## Computed elastic constant C12 and mean nearest-neighbour distance for crystals of space group P3m1

For 12 crystals of space group P3m1, we calculate the elastic constant C12 and mean nearest-neighbour distance with SevenNet-0+D3(BJ), running the calculations in SevenNet, and collect the results in the table below. We take the mean atomic mass straight from each formula rather than from the calculations.

| crystal | mean atomic mass (u) | C12 (GPa) | mean nearest-neighbour distance (Å) |
|---|---|---|---|
| GaIn3Se3S | 85.4 | 32.54 | 2.58 |
| YScInN3 | 48.5 | 115.34 | 2.31 |
| MgZn2CdO4 | 41.4 | 96.79 | 2.00 |
| Mg4TeSe3 | 57.7 | 39.39 | 2.59 |
| HfSeS | 96.5 | 33.95 | 2.58 |
| W4Te3Se5 | 126.1 | 78.82 | 2.60 |
| YScAlN3 | 33.8 | 162.93 | 2.21 |
| BaInAs | 109.0 | 28.80 | 2.98 |
| Y3ScAl4In4N12 | 43.6 | 143.01 | 2.21 |
| ZrSeS | 67.4 | 34.71 | 2.61 |
| Al4TeSeS2 | 47.3 | 16.42 | 2.43 |
| YScGaN3 | 40.9 | 167.15 | 2.24 |

Sort the crystals by elastic constant C12, and their mean atomic masses mostly run the other way. Compare W4Te3Se5 with Al4TeSeS2. The elastic constant C12 is higher for W4Te3Se5, 78.82 GPa against 16.42 GPa, and still the mean atomic mass of W4Te3Se5 is higher: 126.1 u against 47.3 u. Down the group, the elastic constant C12 changes direction along the way: YScAlN3 162.93 GPa, YScGaN3 167.15 GPa, YScInN3 115.34 GPa.